Below are 11 crystals that contain barium with their volume per atom and band gap. All values were calculated with rSCAN using VASP.

<table>
<tr><th>crystal</th><th>volume per atom (Å³)</th><th>band gap (eV)</th></tr>
<tr><td>BaSrRu2O6 (Imm2)</td><td>12.6</td><td>0.000</td></tr>
<tr><td>BaSrZr2O6 (R3m)</td><td>14.5</td><td>3.801</td></tr>
<tr><td>BaSrHf2O6 (Fm-3m)</td><td>14.1</td><td>4.256</td></tr>
<tr><td>Ba2Ca2BiSbS (I4mm)</td><td>36.1</td><td>0.789</td></tr>
<tr><td>Ba3Zr2SnO9 (P-3m1)</td><td>14.5</td><td>4.426</td></tr>
<tr><td>BaAl2SnO6 (P4/mmm)</td><td>10.6</td><td>0.000</td></tr>
<tr><td>BaCaMg4Sb4 (P2/m)</td><td>30.6</td><td>1.063</td></tr>
<tr><td>Ba4SrO5 (I4/m)</td><td>20.4</td><td>2.499</td></tr>
<tr><td>BaTiO3 (cubic perovskite)</td><td>12.8</td><td>2.113</td></tr>
<tr><td>BaLiBi (P-6m2)</td><td>34.1</td><td>0.706</td></tr>
<tr><td>BaAu5 (P6/mmm)</td><td>22.4</td><td>0.000</td></tr>
</table>

Of all entries, Ba2Ca2BiSbS has the largest volume per atom, at 36.1 Å³, and BaAl2SnO6 the smallest, at 10.6 Å³. Sorting by band gap gives no recognisable order in volume per atom. The mean volume per atom is 14.2 Å³ among the 7 crystals that contain oxygen and 30.8 Å³ among the rest.